**Density and mean nearest-neighbour distance across crystals that contain bismuth**

We calculated the density and mean nearest-neighbour distance for 8 crystals that contain bismuth, using PET-OMAD-S in UPET 0.3.1, and collected the results in the table that follows. We didn't calculate the mean atomic mass. You can read it off the chemical formula.

```
crystal               density (g/cm³)  mean nearest-neighbour distance (Å)  mean atomic mass (u)
Au3Bi2Sb (P3m1)                11.841                                 2.71                 188.4
La4Bi3 (I-43d)                  8.454                                 3.29                 168.9
BiSb (rock salt)                8.790                                 3.15                 165.4
Ga4In4Bi4SbAs3 (R3m)            6.495                                 2.66                 120.0
Mg3Cu3Bi4 (P-43m)               6.956                                 2.75                 109.9
Y4Pd4SiBi (P4/m)                8.057                                 2.79                 101.8
Na6BiP (P-6m2)                  2.915                                 2.95                  47.2
Al4Bi2O9 (Pbam)                 6.222                                 1.86                  44.7
```

Of all the crystals here, the density is highest for Au3Bi2Sb (11.841 g/cm³) and lowest for Na6BiP (2.915 g/cm³). The mean atomic mass and the density go the same way on the whole, in that the higher the one, the higher the other, as a rule rather than without fail. The tendency does not hold for every pair. Ga4In4Bi4SbAs3 has the higher mean atomic mass (120.0 u against 101.8 u for Y4Pd4SiBi), yet its density of 6.495 g/cm³ is lower than that of Y4Pd4SiBi, at 8.057 g/cm³. Ga4In4Bi4SbAs3 is less dense than Y4Pd4SiBi even though its atoms are heavier, and the reason is that they take up more room, with a volume per atom of 30.69 Å³ against 20.99 Å³. The 3 crystals that contain antimony have a mean density of 9.042 g/cm³, while the others average 6.521 g/cm³.